The following values of effective hole mass, formation energy and band gap were calculated for 12 crystals that contain antimony with PBE+D3(BJ), using VASP 6.6.1. The mean atomic mass in the table is taken from the chemical formula, not from the calculations.

| crystal | hole mass (mₑ) | mean atomic mass (u) | formation energy (eV/atom) | band gap (eV) |
|---|---|---|---|---|
| LiSbBr2F2 (Pmn2_1) | 1.37 | 54.4 | -1.802 | 2.76 |
| Al2SbAs (Pca2_1) | 0.25 | 62.7 | -0.223 | 1.28 |
| InSb3S6 (R3m) | 0.71 | 67.2 | -0.420 | 0.42 |
| Al4Ga2Sb3As3 (Pm) | 0.13 | 69.8 | -0.190 | 0.44 |
| Sb8Se5S7 (Pm) | 0.68 | 79.7 | -0.332 | 0.88 |
| Sb8TeSe5S6 (Pm) | 0.57 | 84.4 | -0.301 | 0.71 |
| Sb8Te4SeS7 (Pm) | 0.51 | 89.4 | -0.250 | 0.45 |
| BiSbS2Br2 (Pmn2_1) | 0.88 | 92.4 | -0.680 | 1.70 |
| Sb8Te5SeS6 (Pm) | 0.29 | 94.2 | -0.221 | 0.33 |
| Sb2SeSI2 (P2_1/m) | 1.22 | 101.4 | -0.508 | 1.36 |
| BiSbSe2Br2 (P2_1/m) | 0.68 | 108.1 | -0.604 | 1.24 |
| Bi5SbTe5Se4 (P3m1) | 0.13 | 141.4 | -0.276 | 0.30 |

Across the table, the effective hole mass generally falls as the formation energy rises. The tendency does not hold for Sb8Te5SeS6 and Bi5SbTe5Se4. Although Sb8Te5SeS6 has the higher formation energy, -0.221 eV/atom compared with -0.276 eV/atom, its effective hole mass of 0.29 mₑ is larger than the 0.13 mₑ of Bi5SbTe5Se4. For the 3 crystals that contain bromine, the mean effective hole mass is 0.98 mₑ. For the remaining crystals it is 0.50 mₑ.